Here are 6 crystals of space group Cmmm that contain aluminium with their band gaps. These values come from LDA calculations run in ABINIT. Before these calculations, the structures had been relaxed with a different method, PBE. The mean atomic mass is listed for reference. It is fixed by the composition, not computed.

```
crystal	band gap (eV)	mean atomic mass (u)
TaAl	0.00	103.97
NbAl	0.00	59.94
YAlIn2N4	0.26	50.19
YAl3N4	1.66	28.23
YAl2InN4	0.81	39.21
AlMo	0.00	61.47
```

On the whole, band gap and mean atomic mass move in opposite directions here. Where the band gap is larger, the mean atomic mass is usually lower. Among the 3 crystals that contain yttrium, the mean band gap is 0.91 eV. The remaining crystals give 0.00 eV.